### Calculated formation energy, density of states at the Fermi level and volume per atom of crystals that contain tellurium

We calculated the formation energy, density of states at the Fermi level and volume per atom of 9 crystals that contain tellurium with PBE+D3(BJ), using the unnamed plane-wave code, and collected the results in this table. The mean atomic mass is taken from the formula rather than from the calculations.

| crystal | formation energy (eV/atom) | DOS at the Fermi level (states/eV per atom) | mean atomic mass (u) | volume per atom (Å³) |
|---|---|---|---|---|
| NbTe2 (CdI2 type) | −0.42 | 0.7 | 116.0 | 25.1 |
| SnTeS (R3m) | −0.11 | 0.6 | 92.8 | 25.6 |
| HfPtTe4 (P2/m) | −0.47 | 0.4 | 147.3 | 27.1 |
| MgTiP2Te6 (C2) | −0.25 | 0.6 | 90.0 | 27.9 |
| GaTlTeS (R3m) | −0.21 | 0.2 | 108.4 | 28.0 |
| In2Te3 (I4_1/amd) | −0.15 | 0.5 | 122.5 | 29.4 |
| In2Te3 (Immm) | −0.21 | 0.5 | 122.5 | 29.9 |
| In2Te3 (C2/m) | −0.20 | 0.3 | 122.5 | 30.8 |
| InBiSb2Te6 (R3m) | −0.18 | 0.0 | 133.3 | 31.7 |

Crystals with a larger volume per atom tend to have a lower density of states at the Fermi level. In2Te3 (Immm) doesn't follow this tendency: its volume per atom is larger than that of GaTlTeS (29.9 Å³ against 28.0 Å³), yet its density of states at the Fermi level is higher (0.5 states/eV per atom against 0.2 states/eV per atom). Among these, NbTe2 has the highest density of states at the Fermi level (0.7 states/eV per atom) and InBiSb2Te6 has the lowest density of states at the Fermi level (0.0 states/eV per atom).